**Films with (100) faces: work function and density of states near the Fermi level**

The table lists work function and density of states near the Fermi level for 15 films with (100) faces. All values were calculated with LDA in SIESTA 5.4.2. These calculations start from structures relaxed with r2SCAN.

<table>
<tr><th>crystal</th><th>crystal structure</th><th>film</th><th>work function (eV)</th><th>DOS within 0.2 eV of the Fermi level (states/eV per atom)</th></tr>
<tr><td>Ba2Bi(100)</td><td>I4/mmm</td><td>7.8 Å</td><td>1.5</td><td>0.68</td></tr>
<tr><td>HfSi(100)</td><td>Pnma</td><td>13.6 Å</td><td>2.7</td><td>0.45</td></tr>
<tr><td>HfNbO4(100)</td><td>P-42_1m</td><td>4.8 Å</td><td>3.9</td><td>0.42</td></tr>
<tr><td>Ba2Cu3O5(100)</td><td>Cmmm</td><td>4.0 Å</td><td>4.0</td><td>0.65</td></tr>
<tr><td>Zn3Ru(100)</td><td>I4/mmm</td><td>7.4 Å</td><td>4.1</td><td>0.61</td></tr>
<tr><td>TaW2Mo2(100)</td><td>C2/m</td><td>19.4 Å</td><td>4.2</td><td>0.62</td></tr>
<tr><td>Al4CuRu(100)</td><td>I422</td><td>11.9 Å</td><td>4.2</td><td>0.47</td></tr>
<tr><td>HfNiGe2(100)</td><td>Pmn2_1</td><td>7.8 Å</td><td>4.3</td><td>0.58</td></tr>
<tr><td>NiCu5(100)</td><td>C2/m</td><td>15.0 Å</td><td>4.5</td><td>0.46</td></tr>
<tr><td>GaIn2Te3(100)</td><td>C2/m</td><td>12.8 Å</td><td>4.6</td><td>0.38</td></tr>
<tr><td>TiWSi2(100)</td><td>Pmn2_1</td><td>4.0 Å</td><td>4.6</td><td>0.90</td></tr>
<tr><td>TiW3(100)</td><td>C2/m</td><td>13.4 Å</td><td>4.6</td><td>0.88</td></tr>
<tr><td>Cu3Sn(100)</td><td>Pmmn</td><td>8.5 Å</td><td>4.8</td><td>0.32</td></tr>
<tr><td>Al2NiPt(100)</td><td>I4/mmm</td><td>10.4 Å</td><td>4.8</td><td>0.39</td></tr>
<tr><td>IrW(100)</td><td>Pmma</td><td>6.7 Å</td><td>5.0</td><td>0.96</td></tr>
</table>

The highest density of states near the Fermi level belongs to IrW(100), at 0.96 states/eV per atom. The lowest belongs to Cu3Sn(100), at 0.32 states/eV per atom. There is no clear pattern between the density of states near the Fermi level and the work function in this data. Mean density of states near the Fermi level: 0.84 states/eV per atom for the 4 crystals that contain tungsten, 0.49 states/eV per atom for all others.